### Computed transverse speed of sound and formation energy, crystals of space group Cmc2_1

Below are transverse speed of sound and formation energy of 12 crystals of space group Cmc2_1. All values come from PET-MAD-S 1.6 calculations run in UPET.

| crystal | transverse speed of sound (km/s) | formation energy (eV/atom) |
|---|---|---|
| Ba2YScSe5 | 2.16 | -2.2496 |
| SrZnF4 | 2.47 | -3.4308 |
| WAs2 | 3.12 | -0.0294 |
| Li2S3 | 2.82 | -0.8402 |
| CsKSe3 | 1.52 | -0.9869 |
| Li2La2Si2Ge | 2.93 | -0.7104 |
| Ba2SnAs2 | 1.85 | -1.0862 |
| BaSrSi2N4 | 2.56 | -1.4009 |
| SiGe3Sn2 | 2.69 | 0.0437 |
| GeSn3C2 | 2.85 | 0.6543 |
| Si3Ge2C | 4.37 | 0.1020 |
| Ga2BP3 | 4.27 | -0.4059 |

The transverse speed of sound ranges from 1.52 km/s for CsKSe3 to 4.37 km/s for Si3Ge2C. Where the formation energy is higher, the transverse speed of sound is higher in most cases. The comparison between CsKSe3 and SrZnF4 breaks the pattern. The formation energy is -0.9869 eV/atom for CsKSe3 and -3.4308 eV/atom for SrZnF4, but the transverse speed of sound of CsKSe3, 1.52 km/s, is lower than the 2.47 km/s found for SrZnF4. A further exception: SiGe3Sn2 has the higher formation energy (0.0437 eV/atom against -0.7104 eV/atom), yet its transverse speed of sound is lower than that of Li2La2Si2Ge (2.69 km/s against 2.93 km/s). The mean transverse speed of sound is 2.19 km/s among the 3 crystals that contain barium and 3.00 km/s among the rest.